### Mean nearest-neighbour distances across crystals of space group I4mm

The table below collects the mean nearest-neighbour distances for 16 crystals of space group I4mm, computed with SevenNet-0 in SevenNet. Unlike the other columns, the mean atomic mass follows from the formula alone.

```
crystal        mean atomic mass (u)  mean nearest-neighbour distance (Å)
CuAg2Mo2                       94.2                               2.6728
LaPd2AsP                       91.5                               2.6019
HfTiCu2Ge2                     83.1                               2.5869
SmMn2AlAs                      72.4                               2.5625
LaNi2SiGe                      71.4                               2.5151
LaScPbO4                       65.0                               2.1527
Y4Br3ClO4                      57.9                               2.5498
LaAl3Cu                        56.7                               2.6045
Sr3HfRuO7                      54.5                               2.1626
BaTi2PbO6                      53.6                               2.0243
Ti4V4Mn4FeCo3                  53.0                               2.4520
CdCu2SnO4                      52.8                               2.0766
Y4BrCl3O4                      50.5                               2.5279
SrLaAlO4                       45.4                               2.1005
ScAlInN3                       38.1                               2.1076
KNaNiF4                        28.1                               2.1488
```

Of all the crystals here, CuAg2Mo2 gives the largest mean nearest-neighbour distance, 2.6728 Å, and BaTi2PbO6 the smallest mean nearest-neighbour distance, 2.0243 Å. Broadly, crystals with a larger mean nearest-neighbour distance also have a higher mean atomic mass, though not every pair follows this. Take Y4BrCl3O4 and LaScPbO4, though. The mean nearest-neighbour distance of Y4BrCl3O4 is larger, 2.5279 Å to 2.1527 Å, but its mean atomic mass, at 50.5 u, is lower than the 65.0 u of LaScPbO4.